**Table of work function, surface energy and mean nearest-neighbour distance for films with (110) faces**

The work function, surface energy and mean nearest-neighbour distance given here for 13 films with (110) faces are calculated values (PBEsol, VASP).

```
crystal,crystal structure,film,work function (eV),surface energy (J/m²),mean nearest-neighbour distance (Å)
SiN2(110),Pa-3,4.7 Å,5.1,4.634,1.559
VNiSi(110),half-Heusler,9.6 Å,4.8,2.179,2.299
VFe(110),CsCl type,6.0 Å,4.6,2.689,2.388
WP(110),I4_1md,4.5 Å,4.9,2.068,2.417
TiTaSi2Ge2(110),F222,6.3 Å,4.7,1.962,2.456
Al2NiCu(110),P4/mmm,4.1 Å,4.7,1.521,2.463
ZnAlPd(110),half-Heusler,6.2 Å,4.3,1.180,2.480
InNi(110),CsCl type,11.0 Å,4.6,1.087,2.640
Nb(110),bcc,4.6 Å,4.5,2.337,2.681
MgZrGaRu(110),F-43m,6.8 Å,4.0,1.612,2.702
InRh(110),CsCl type,13.5 Å,4.7,1.231,2.716
PbSnS2(110),P4/mmm,14.6 Å,3.7,0.275,2.758
CaCd(110),CsCl type,8.0 Å,3.3,0.721,3.214
```

In general, the work function is smaller where the mean nearest-neighbour distance is larger. InRh(110) and ZnAlPd(110) do not follow this trend. InRh(110) has the larger mean nearest-neighbour distance (2.716 Å against 2.480 Å), but its work function is larger (4.7 eV against 4.3 eV).